### Poisson's ratio, longitudinal speed of sound and bulk modulus of crystals of space group C2/m

What this table holds is the Poisson's ratio, longitudinal speed of sound and bulk modulus of 13 crystals of space group C2/m. None of it is measured: every value comes from MACE-MPA-0 calculations run in MACE.

| crystal | Poisson's ratio | longitudinal speed of sound (km/s) | bulk modulus (GPa) |
|---|---|---|---|
| Mg4ZnSe5 | 0.241 | 5.1 | 63.25 |
| ZrTiCo4Si4 | 0.281 | 7.2 | 187.91 |
| HfPtSn2Se8 | 0.282 | 2.6 | 26.35 |
| ZrHf5N6 | 0.297 | 6.0 | 274.44 |
| Pd2RhIr | 0.308 | 5.1 | 237.98 |
| Y2Si2O7 | 0.310 | 7.3 | 132.79 |
| Hf3WO8 | 0.331 | 5.8 | 206.27 |
| MgZnCdO3 | 0.334 | 5.8 | 140.48 |
| ZrHf2VO8 | 0.334 | 6.7 | 241.29 |
| KHf2RuO6 | 0.342 | 4.1 | 73.88 |
| Mg2ZnHg3O6 | 0.358 | 4.0 | 88.80 |
| Co2Cu2Ag | 0.381 | 4.4 | 128.00 |
| InCu7O4 | 0.441 | 3.6 | 65.67 |

There is a tendency here: where the longitudinal speed of sound is higher, the bulk modulus is usually higher too. The tendency does not hold for every pair. Y2Si2O7 has the higher longitudinal speed of sound (7.3 km/s against 5.1 km/s for Pd2RhIr), yet its bulk modulus of 132.79 GPa is lower than that of Pd2RhIr, at 237.98 GPa. Of the crystals here, 3 contain zirconium. Their mean longitudinal speed of sound is 6.6 km/s, against 4.8 km/s for the others. Y2Si2O7 comes out with the highest longitudinal speed of sound in the table, 7.3 km/s, while HfPtSn2Se8 has the lowest, 2.6 km/s.